# Volumes per atom of crystals of the Cu3Au type

Listed below are 17 crystals of the Cu3Au type together with their volumes per atom. The values come from PBE calculations performed in the unnamed plane-wave code. Unlike the other columns, the mean atomic mass is obtained from the formula rather than from the calculations.

| crystal | volume per atom (Å³) | mean atomic mass (u) |
|---|---|---|
| Si3N | 12.6 | 24.57 |
| NiSi3 | 13.1 | 35.74 |
| Ni3I | 13.9 | 75.74 |
| WS3 | 15.3 | 70.00 |
| Sc3C | 16.2 | 36.72 |
| CaRu3 | 16.2 | 85.82 |
| Ta3Cr | 17.2 | 148.71 |
| PdGe3 | 17.8 | 81.08 |
| PbP3 | 19.8 | 75.03 |
| Sc3H | 20.4 | 33.97 |
| GeSe3 | 21.0 | 77.39 |
| HgGe3 | 21.0 | 104.62 |
| BaZn3 | 27.2 | 83.37 |
| ZnBi3 | 28.9 | 173.08 |
| Sn3Te | 29.4 | 120.93 |
| Ba3Si | 39.1 | 110.02 |
| Cs3Sn | 60.0 | 129.36 |

The largest volume per atom in the table belongs to Cs3Sn (60.0 Å³), and the smallest to Si3N (12.6 Å³). Crystals with a larger volume per atom tend to have a higher mean atomic mass as well, although the trend is not without exceptions. BaZn3 and Ta3Cr run counter to this tendency. BaZn3 has the larger volume per atom of the two, 27.2 Å³ against 17.2 Å³, but a lower mean atomic mass, 83.37 u against 148.71 u.